**The density and lattice parameter a of crystals of space group Pmm2**

We calculated the density and lattice parameter a of 14 crystals of space group Pmm2 with PBEsol+D3(BJ), using GPAW 26.7.0, and collect the results here.

| crystal | density (g/cm³) | a (Å) |
|---|---|---|
| KGaTeO | 4.3 | 3.17 |
| KGaSO | 3.3 | 3.28 |
| Ga6AsP5 | 4.4 | 3.87 |
| ZnCdSeS | 5.3 | 3.96 |
| Al4SbAs2P | 3.7 | 4.03 |
| MgCdSeS | 4.2 | 4.13 |
| Ga2In2SbAs2P | 5.5 | 4.15 |
| AlInSbP | 4.7 | 4.16 |
| CdHgSeS | 6.8 | 4.19 |
| SrPbAsBr | 4.6 | 4.21 |
| GaInSbAs | 5.8 | 4.24 |
| SrPbAsI | 4.8 | 4.25 |
| SrCaAsI | 3.3 | 4.78 |
| BaCaAsI | 3.5 | 4.83 |

If we split the table, the 3 crystals that contain selenium come to a mean density of 5.4 g/cm³, compared with 4.4 g/cm³ for the remaining ones. Knowing the density of a crystal here tells you little about its lattice parameter a.